The table lists the density of states near the Fermi level and net spin moment per atom of 9 films that contain cobalt, calculated with optB88-vdW in SIESTA 5.4.2. Before these calculations, the structures were relaxed using PBEsol.

| crystal | crystal structure | film | DOS within 0.2 eV of the Fermi level (states/eV per atom) | net moment per atom (μB) |
|---|---|---|---|---|
| CoRu(001) | – | 12 Å, Ru at the surface | 1.486 | 0.36 |
| MnCo3Ru2(001) | – | 12 Å, Mn at the surface | 1.446 | 0.73 |
| FeCo4Ru(001) | – | 8 Å, Ru at the surface | 1.186 | 1.44 |
| MnFeCo4(001) | – | 8 Å, Mn at the surface | 1.156 | 2.00 |
| CoPdGe(100) | P4/nmm | 3.6 Å | 1.034 | 0.44 |
| CrCo2Si(110) | Heusler | 7.9 Å | 1.013 | 0.64 |
| Fe2CoPd(001) | Cmcm | 4.0 Å | 0.966 | 2.02 |
| CoPd(110) | Pmmm | 4.2 Å | 0.956 | 1.06 |
| CdCoIrSi(110) | P4mm | 8.0 Å | 0.696 | 0.16 |

- The highest density of states near the Fermi level belongs to CoRu(001) (1.486 states/eV per atom), the lowest to CdCoIrSi(110) (0.696 states/eV per atom).
- Sorting by net spin moment per atom gives no clear order in density of states near the Fermi level.
- The 3 crystals that contain ruthenium have a mean density of states near the Fermi level of 1.373 states/eV per atom, the others one of 0.970 states/eV per atom.